The surface energy, ionisation energy, electron affinity and minimum direct gap of films with (010) faces

We have now completed PBEsol calculations in Quantum ESPRESSO for 9 films with (010) faces, and the table below gives the resulting surface energy, ionisation energy, electron affinity and minimum direct gap for each of them.

```
crystal          crystal structure   film  surface energy (J/m²)  ionisation energy (eV)  electron affinity (eV)  minimum direct gap (eV)
TiO2(010)                   P2_1/c  4.9 Å                   1.75                     6.7                     3.8                      2.9
AlGaInP3(010)                   Cm  5.9 Å                   0.89                     5.5                     5.0                      0.8
Cd3HgTe4(010)                   Cm  6.9 Å                   0.23                     5.4                     3.8                      1.6
GaIn2As2P(010)                  Cm  4.2 Å                   0.51                     5.2                     3.6                      1.7
Sb2TeSeS(010)               P2_1/m  8.1 Å                   0.29                     5.0                     3.8                      1.2
Pb5Te2Se2S(010)                R3m  4.4 Å                   0.26                     4.8                     3.4                      1.5
ZnHg2Te2S(010)                Imm2  4.4 Å                   0.18                     4.8                     3.8                      1.0
Ge2SnTe2Se(010)                 Cm  8.3 Å                   0.28                     4.5                     4.2                      0.3
CaLiN(010)                    Pnma  3.6 Å                   0.87                     2.4                     2.2                      0.4
```

On the whole, crystals with a larger minimum direct gap also tend to have a higher ionisation energy, although the trend is not without exceptions. The comparison between Pb5Te2Se2S(010) and AlGaInP3(010) runs the other way. Although the minimum direct gap of Pb5Te2Se2S(010) is larger, at 1.5 eV against 0.8 eV, its ionisation energy is lower, at 4.8 eV against 5.5 eV. The largest minimum direct gap in the table belongs to TiO2(010) (2.9 eV), and the smallest to Ge2SnTe2Se(010) (0.3 eV).